# Computed density and volume per atom across crystals that contain titanium

This table gives the density and volume per atom of 6 crystals that contain titanium as calculated with MACE-MPA-0 in MACE. Mean atomic masses were worked out from the formulas and do not depend on the method of calculation.

```
crystal,density (g/cm³),mean atomic mass (u),volume per atom (Å³)
TiNbN2 (I4_1/amd),6.846,42.20,10.23
TiNb2N3 (I4/mmm),7.283,45.95,10.48
Zr3TiO8 (Pm-3m),5.671,37.46,10.97
HfTi2C2 (P6_3/mmc),7.276,59.65,13.61
ZrHfTi2S8 (Cmm2),4.041,51.83,21.30
TiSn (P6_3mc),5.744,83.29,24.08
```

Crystals with a larger volume per atom tend to have a higher mean atomic mass as well. Compare Zr3TiO8 with TiNbN2: although Zr3TiO8 has the larger volume per atom, 10.97 Å³ as opposed to 10.23 Å³, its mean atomic mass (37.46 u) is lower than that of TiNbN2 (42.20 u). The volume per atom spans from 10.23 Å³ for TiNbN2 to 24.08 Å³ for TiSn.